## Density of states near the Fermi level, distance to the site's neighbours and change in volume per atom of point defects in crystals that contain nitrogen

This file holds density of states near the Fermi level, distance to the site's neighbours and change in volume per atom for 7 point defects in crystals that contain nitrogen. The values come from r2SCAN calculations run in the unnamed plane-wave code.

```
crystal   crystal structure                      defect  DOS within 0.4 eV of the Fermi level (states/eV per atom)  mean distance to neighbours (Å)  change in volume (%)
Nb4N3                I4/mmm  Ta-doped, cell of 35 atoms                                                      0.374                            2.179                -0.059
NbN                 WC type  Co-doped, cell of 36 atoms                                                      0.152                            2.297                -0.832
TaMoN                P4/nmm                    6.25% As                                                      0.279                            2.423                 2.666
ZrMoN2                P-6m2                     8.33% W                                                      0.395                            2.104                -0.024
Ta4NbN5               P-6m2                       20% C                                                      0.260                            2.222                 1.174
ZrHfNbN3               Imm2                      20% Ta                                                      0.320                            2.222                -0.111
TiN               rock salt  Li-doped, cell of 32 atoms                                                      0.390                            2.131                -0.744
```

The distance to the site's neighbours is largest for TaMoN with 6.25% As and smallest for ZrMoN2 with 8.33% W. The values are 2.423 Å and 2.104 Å. Sorting by distance to the site's neighbours roughly reverses the order by density of states near the Fermi level. Crystals with a larger distance to the site's neighbours mostly have a lower density of states near the Fermi level. One exception is TaMoN with 6.25% As. It has a larger distance to the site's neighbours than Co-doped NbN (2.423 Å against 2.297 Å), but its density of states near the Fermi level is higher (0.279 states/eV per atom against 0.152 states/eV per atom).